Films with (110) faces: calculated ionisation energy, electron affinity and minimum direct gap

Listed below are the calculated ionisation energy, electron affinity and minimum direct gap of 13 films with (110) faces. The calculations were done with r2SCAN in VASP. The crystal structures used here had been relaxed beforehand with PBEsol.

<table>
<tr><th>crystal</th><th>crystal structure</th><th>film</th><th>ionisation energy (eV)</th><th>electron affinity (eV)</th><th>minimum direct gap (eV)</th></tr>
<tr><td>GaP(110)</td><td>zinc blende</td><td>11.5 Å</td><td>5.56</td><td>4.18</td><td>2.03</td></tr>
<tr><td>GaAs(110)</td><td>zinc blende</td><td>6.0 Å</td><td>5.21</td><td>4.77</td><td>1.15</td></tr>
<tr><td>Y2Sc3N5(110)</td><td>I4/mmm</td><td>7.0 Å</td><td>3.31</td><td>2.75</td><td>0.56</td></tr>
<tr><td>B4As3N(110)</td><td>–</td><td>14 Å, N at the surface</td><td>4.71</td><td>4.55</td><td>0.17</td></tr>
<tr><td>SiO2(110)</td><td>C222_1</td><td>4.4 Å</td><td>8.76</td><td>2.40</td><td>6.36</td></tr>
<tr><td>Sc4AlN5(110)</td><td>I4/mmm</td><td>8.8 Å</td><td>3.67</td><td>2.89</td><td>0.78</td></tr>
<tr><td>ScInN2(110)</td><td>P4/mmm</td><td>4.6 Å</td><td>3.86</td><td>3.56</td><td>0.88</td></tr>
<tr><td>NaBr(110)</td><td>rock salt</td><td>4.2 Å</td><td>6.50</td><td>1.81</td><td>4.69</td></tr>
<tr><td>BN(110)</td><td>–</td><td>8 Å, B at the surface</td><td>6.84</td><td>3.78</td><td>3.72</td></tr>
<tr><td>YbH2(110)</td><td>Pnma</td><td>7.4 Å</td><td>4.87</td><td>1.61</td><td>3.30</td></tr>
<tr><td>Sc2GaN3(110)</td><td>I4/mmm</td><td>8.8 Å</td><td>3.99</td><td>2.50</td><td>1.51</td></tr>
<tr><td>BP(110)</td><td>zinc blende</td><td>9.6 Å</td><td>5.78</td><td>5.03</td><td>1.81</td></tr>
<tr><td>Ba2PtH6(110)</td><td>Cmce</td><td>5.4 Å</td><td>3.81</td><td>1.39</td><td>2.42</td></tr>
</table>

In most cases, a larger minimum direct gap goes together with a higher ionisation energy. A comparison of Ba2PtH6(110) with GaAs(110) runs against this tendency: Ba2PtH6(110) has a larger minimum direct gap (2.42 eV against 1.15 eV), and yet its ionisation energy, 3.81 eV, is lower than the 5.21 eV of GaAs(110). YbH2(110) and BP(110) are likewise an exception, since YbH2(110) has the larger minimum direct gap, 3.30 eV compared with 1.81 eV, but an ionisation energy that is lower: 4.87 eV compared with 5.78 eV. The ionisation energy ranges from 3.31 eV for Y2Sc3N5(110) to 8.76 eV for SiO2(110).